Distance to the site's neighbours and change in volume per atom for a set of point defects in crystals that contain oxygen

For 13 point defects in crystals that contain oxygen I computed distance to the site's neighbours and change in volume per atom at the PBE level in VASP. The table gives the values.

| crystal | crystal structure | defect | mean distance to neighbours (Å) | change in volume (%) |
|---|---|---|---|---|
| ScTaSi2O8 | I-4m2 | 16.7% Al | 1.7398 | 1.24 |
| Li2IrReO6 | R-3 | 12.5% Zn | 1.9212 | 1.05 |
| TiSiN2O | Cm | 25% F | 1.9478 | -0.25 |
| BaTiO3 | Cmm2 | Zr-doped, +3% biaxial strain in the (110) plane, cell of 30 atoms | 1.9989 | 1.09 |
| MgZnO2 | Pmn2_1 | Cu-doped, cell of 32 atoms | 2.0135 | -0.13 |
| GeO2 | P4_2/mnm | Ag-doped, cell of 24 atoms | 2.0433 | 4.05 |
| In2O3 | R-3c | 25% Ga | 2.0566 | -6.53 |
| ZnCdO2 | P3m1 | In-doped, cell of 36 atoms | 2.0952 | 0.11 |
| TiTaO4 | I4_1md | 25% Mn | 2.1204 | 0.49 |
| SrFeO2 | P4/mmm | 6.25% P | 2.1282 | 4.79 |
| CoNiC2O6 | R-3 | Cu-doped, cell of 40 atoms | 2.1586 | 0.48 |
| Ti2O | CdI2 type | 12.5% W | 2.2360 | 0.07 |
| Li2NbSbO6 | R3 | Cd-doped, cell of 40 atoms | 2.3467 | 3.66 |

Within this set, the change in volume per atom does not follow the distance to the site's neighbours in any recognizable manner. Ag-doped GeO2 and In2O3 with 25% Ga have nearly the same distance to the site's neighbours (2.0433 Å and 2.0566 Å), but clearly different changes in volume per atom: 4.05 % and -6.53 %. Of all the crystals, SrFeO2 with 6.25% P has the largest change in volume per atom, at 4.79 %, and In2O3 with 25% Ga has the smallest, at -6.53 %.